### Calculated mean nearest-neighbour distance and maximum zone-centre phonon frequency without LO shift for crystals of three elements

Calculated values of the mean nearest-neighbour distance and maximum zone-centre phonon frequency without LO shift are reported for 9 crystals of three elements. All calculations were performed with SevenNet 0.13.0 at the SevenNet-0 level.

<table>
<tr><th>crystal</th><th>structure</th><th>mean nearest-neighbour distance (Å)</th><th>max. phonon at Γ, no LO shift (cm⁻¹)</th></tr>
<tr><td>Mg2V2O7</td><td>C2/m</td><td>1.808</td><td>910.09</td></tr>
<tr><td>TiNbO4</td><td>P2_1</td><td>1.964</td><td>655.58</td></tr>
<tr><td>YNbO4</td><td>P2/c</td><td>1.993</td><td>762.07</td></tr>
<tr><td>PbTiO3</td><td>Amm2</td><td>1.994</td><td>576.30</td></tr>
<tr><td>Ca2Sc2O5</td><td>Ima2</td><td>2.076</td><td>708.77</td></tr>
<tr><td>RbLuO2</td><td>R-3m</td><td>2.332</td><td>537.59</td></tr>
<tr><td>Ta3NbS10</td><td>Pmm2</td><td>2.344</td><td>435.24</td></tr>
<tr><td>Mg3HgS4</td><td>Cm</td><td>2.482</td><td>314.46</td></tr>
<tr><td>ThCs2F6</td><td>P-62m</td><td>2.514</td><td>424.89</td></tr>
</table>

- With 910.09 cm⁻¹, the maximum zone-centre phonon frequency without LO shift of Mg2V2O7 is the highest in the set. The lowest maximum zone-centre phonon frequency without LO shift, 314.46 cm⁻¹, is calculated for Mg3HgS4.
- In most cases, the mean nearest-neighbour distance is smaller where the maximum zone-centre phonon frequency without LO shift is higher.
- An exception is provided by YNbO4 and TiNbO4: YNbO4 has the higher maximum zone-centre phonon frequency without LO shift (762.07 cm⁻¹ against 655.58 cm⁻¹), yet its mean nearest-neighbour distance is larger (1.993 Å against 1.964 Å).